This table holds calculated values of the defect formation energy, maximum shift of a host atom and outward shift of the neighbours for 6 point defects in crystals that contain tin, obtained with PBEsol in GPAW.

\begin{tabular}{lrrrrr}
\hline
crystal & crystal structure & defect & defect formation energy (eV) & max. shift of a host atom (Å) & mean outward shift of neighbours (Å) \\
\hline
Ge3Sn & P6\_3mc & Ge-on-Sn antisite, cell of 32 atoms & -0.155 & 0.1 & -0.1 \\
Si7Sn & Pm & Si-on-Sn antisite, −1\% biaxial strain in the (001) plane, cell of 32 atoms & -0.697 & 0.2 & -0.2 \\
InCuSn2P4 & I-4 & In vacancy, cell of 31 atoms & 3.053 & 0.3 & -0.3 \\
Si5Sn2C & Cmm2 & Sn vacancy, cell of 31 atoms & 1.355 & 0.6 & -0.3 \\
Si5Ge3Sn2 & Cm & Sn vacancy (next to 4 Ge), cell of 29 atoms & 2.309 & 0.7 & -0.5 \\
Ga4SnSe7 & Pc & Sn-on-Se antisite (site 6 of 7), cell of 24 atoms & 1.931 & 0.8 & -0.2 \\
\hline
\end{tabular}

In most cases, a crystal with a larger outward shift of the neighbours has a lower defect formation energy. The Ge-on-Sn antisite in Ge3Sn and the Si-on-Sn antisite in Si7Sn go against this tendency: the Ge-on-Sn antisite in Ge3Sn has the larger outward shift of the neighbours (-0.1 Å against -0.2 Å), yet its defect formation energy is higher (-0.155 eV against -0.697 eV). The outward shift of the neighbours is largest for the Ge-on-Sn antisite in Ge3Sn, at -0.1 Å, and smallest for the Sn vacancy in Si5Ge3Sn2, at -0.5 Å.